The 9 crystals of three elements in the table below are compared by their Fermi velocities, which were computed with CP2K at the PBE level. The mean atomic mass is included for comparison, and it is obtained from the chemical formula rather than from the calculations.

```
crystal     structure  mean atomic mass (u)  mean Fermi velocity (×10⁵ m/s)
ZnAg2Ge       Heusler                    88                           10.15
HfTaC2            R3m                    96                            5.40
WMoN2            I4mm                    77                            3.62
AlInHg   half-Heusler                   114                           10.99
TiTaN2           P3m1                    64                            2.78
ZrTaSi2        P4/mmm                    82                            4.62
In2CO             R3m                    64                            3.70
TiMoC            P3m1                    52                            2.01
HfNbC2          P-6m2                    74                            3.04
```

In most cases, the crystals with a higher Fermi velocity are also the ones whose mean atomic mass is higher, so the two properties tend to rise together. Not all crystals fit this pattern, as the case of In2CO and HfNbC2 shows: the Fermi velocity of In2CO is higher (3.70 ×10⁵ m/s against 3.04 ×10⁵ m/s), while its mean atomic mass is lower (64 u against 74 u). The mean Fermi velocity of the other crystals is 6.43 ×10⁵ m/s, while the 4 that contain carbon reach a mean of 3.54 ×10⁵ m/s.